Longitudinal speed of sound, lattice parameter a and transverse speed of sound of crystals of space group Pm-3m that contain fluorine, computed values

For 11 crystals of space group Pm-3m that contain fluorine, the longitudinal speed of sound, lattice parameter a and transverse speed of sound given here were obtained from PET-OMAD-S calculations carried out with UPET.

| crystal | longitudinal speed of sound (km/s) | a (Å) | transverse speed of sound (km/s) |
|---|---|---|---|
| CaCd3F8 | 5.07 | 5.3991 | 2.356 |
| CsLi3F4 | 4.73 | 5.0727 | 2.575 |
| K4HF3 | 4.50 | 5.3559 | 2.609 |
| BaCd3F8 | 4.46 | 5.5843 | 1.822 |
| K4H3F | 4.26 | 5.5067 | 2.570 |
| K4BrF3 | 3.94 | 5.8083 | 2.274 |
| Rb4BrF3 | 3.30 | 6.1125 | 1.807 |
| Cs3LiF4 | 3.19 | 5.7551 | 1.739 |
| Cs3KF4 | 3.06 | 5.8334 | 1.652 |
| Rb4IF3 | 2.92 | 6.3775 | 1.699 |
| Rb4Br3F | 2.79 | 6.6622 | 1.569 |

The transverse speed of sound ranges from 1.569 km/s for Rb4Br3F up to 2.609 km/s for K4HF3. In general, a higher transverse speed of sound goes along with a smaller lattice parameter a in this set. The tendency does not hold for every pair. K4HF3 has the higher transverse speed of sound (2.609 km/s against 2.575 km/s for CsLi3F4), yet its lattice parameter a of 5.3559 Å is larger than that of CsLi3F4, at 5.0727 Å. The 3 crystals that contain rubidium have a mean transverse speed of sound of 1.692 km/s, while the remaining ones average 2.200 km/s.